Crystals that contain tellurium: calculated net spin moments per atom

For this exercise we take 10 crystals that contain tellurium and tabulate their net spin moments per atom, values that were calculated with LDA using Quantum ESPRESSO 7.5. The calculations were done on structures relaxed beforehand with a separate method, PBEsol. Note that the column for the mean atomic mass comes from the formula alone and not from the calculations.

```
crystal     structure  mean atomic mass (u)  net moment per atom (μB)
MnCdTe2            Cm                   106                      0.00
Fe2SbTe         P-6m2                    90                      0.58
Mn2TeS             Cm                    67                      0.00
Fe4Sb2TeSe      P-6m2                    84                      0.63
Cr2CuTe2S2         Cm                    70                      0.72
V2SbTe          P-6m2                    88                      0.73
TlFe3Te3       P6_3/m                   108                      0.87
Cr2SbTe         P-6m2                    88                      1.41
Mn5CdTe        P4/mmm                    74                      0.00
VTe              Cmcm                    89                      0.00
```

If we compare the mean atomic mass with the net spin moment per atom, no clear pattern emerges from these crystals. Compare Cr2SbTe and VTe. Their mean atomic mass is almost equal (88 u and 89 u), while the net spin moment per atom is 1.41 μB for the first and 0.00 μB for the second.